Crystals that contain phosphorus: density and volume per atom

Listed: density and volume per atom of 19 crystals that contain phosphorus, computed with PBE in VASP 6.6.1. No calculation was needed for the mean atomic mass, which follows directly from the formula.

| crystal | structure | density (g/cm³) | volume per atom (Å³) | mean atomic mass (u) |
|---|---|---|---|---|
| In3P | Cmmm | 6.39 | 24.40 | 93.9 |
| In3P | R-3m | 4.39 | 35.47 | 93.9 |
| In2P | I4_1/amd | 5.61 | 25.73 | 86.9 |
| Ga4Sb3P | Pm | 5.09 | 27.52 | 84.4 |
| NbIn4P3 | P6/mmm | 4.95 | 27.04 | 80.6 |
| In3PN2 | P-3m1 | 7.05 | 15.84 | 67.2 |
| Ga2P3 | R-3c | 3.72 | 20.77 | 46.5 |
| Ca3AsP | Pm-3m | 2.47 | 30.35 | 45.2 |
| ScBSbP3 | Cmmm | 3.18 | 23.51 | 45.1 |
| AlGa2P3 | I-4m2 | 3.43 | 20.90 | 43.2 |
| Sc3AlP | Pm | 2.78 | 23.02 | 38.6 |
| Al2GaP3 | P4mm | 3.51 | 17.08 | 36.1 |
| Sc4BP3 | P-3m1 | 3.24 | 18.15 | 35.4 |
| Sc4BP3 | P4/mmm | 3.29 | 17.90 | 35.4 |
| MoB3P4 | P-43m | 3.72 | 14.07 | 31.5 |
| P4C | Im-3m | 3.37 | 13.39 | 27.2 |
| Mg3PN | Pm-3m | 2.68 | 14.59 | 23.6 |
| Al3B2P | P-6m2 | 2.54 | 14.55 | 22.3 |
| BeB2P3 | C2 | 2.51 | 13.60 | 20.6 |

Where the density is higher, the mean atomic mass is usually higher as well. Compare P4C (density 3.37 g/cm³, mean atomic mass 27.2 u) with Ca3AsP (density 2.47 g/cm³, mean atomic mass 45.2 u). P4C has the higher density, yet the lower mean atomic mass. Ca3AsP has the heavier atoms but is still less dense than P4C. Its atoms take up more room (30.35 Å³ against 13.39 Å³ per atom), and density is mean atomic mass over volume per atom. That explains the difference. The highest density is found for In3PN2 (7.05 g/cm³), the lowest for Ca3AsP (2.47 g/cm³).